# Calculated values for crystals of space group P-62m that contain germanium, lattice parameter a and formation energy

For 14 crystals of space group P-62m that contain germanium we calculated the lattice parameter a and formation energy with SevenNet-0, using SevenNet 0.13.0. The results are collected in the table below.

| crystal | a (Å) | formation energy (eV/atom) |
|---|---|---|
| Ta3V7Ge6 | 7.38 | -0.382 |
| ScRuGe | 7.04 | -0.828 |
| Pt2Ge | 6.88 | -0.359 |
| LaFeGe | 6.85 | -0.390 |
| ScRhGe | 6.77 | -1.026 |
| Pt6SiGe2 | 6.65 | -0.457 |
| TiPdGe | 6.57 | -0.727 |
| Hf3Fe3Ge2Pb | 6.54 | -0.343 |
| ScCuGe | 6.53 | -0.688 |
| HfFeGe | 6.49 | -0.599 |
| Zr3Cu4Ge2 | 6.46 | -0.481 |
| Fe6Ge2B | 6.31 | -0.238 |
| PdWGe | 6.29 | -0.028 |
| TiCoGe | 6.20 | -0.652 |

Of the crystals listed, Ta3V7Ge6 has the largest lattice parameter a (7.38 Å) and TiCoGe has the smallest lattice parameter a (6.20 Å). In this table, formation energy and lattice parameter a show no clear relation to each other.